Below are 20 single layers. For each, electron affinity, ionisation energy and mean nearest-neighbour distance were computed with PBE in GPAW.

```
crystal       electron affinity (eV)  ionisation energy (eV)  mean nearest-neighbour distance (Å)
ZnHgCl4                         4.90                     7.5                                2.524
MoBr2O2                         5.47                     7.0                                2.024
InI3                            4.55                     6.4                                2.962
SiGeSn2Se2S6                    5.68                     6.3                                2.444
In2Se3                          5.69                     6.2                                2.734
ZrHf2SeS5                       5.14                     6.2                                2.568
W3MoS8                          4.04                     5.8                                2.417
Ga3In3Te2Se4                    4.30                     5.7                                2.588
Si5GeAs3P3                      3.88                     5.6                                2.329
BiSb5Te3Se6                     4.77                     5.6                                2.891
SiAs                            3.70                     5.4                                2.378
GaGeBiSe4                       4.76                     5.3                                2.637
CrPSe4                          5.03                     5.3                                2.287
SnBi2Te4                        4.40                     5.1                                3.123
Mo3Te4Se2                       3.77                     5.0                                2.627
CrMoSn2Te6                      4.75                     5.0                                2.792
BaBi2O4                         1.87                     4.8                                2.169
SrBi2O4                         1.95                     4.8                                2.143
Ge4Se3S                         3.38                     4.6                                2.492
PbSnS2                          3.18                     4.4                                2.749
```

Crystals with a larger electron affinity tend to have a higher ionisation energy. One exception is CrPSe4. Its electron affinity is larger than that of W3MoS8, 5.03 eV against 4.04 eV. Yet its ionisation energy is lower, 5.3 eV against 5.8 eV. At the top for ionisation energy stands ZnHgCl4, with 7.5 eV. At the bottom stands PbSnS2, with 4.4 eV.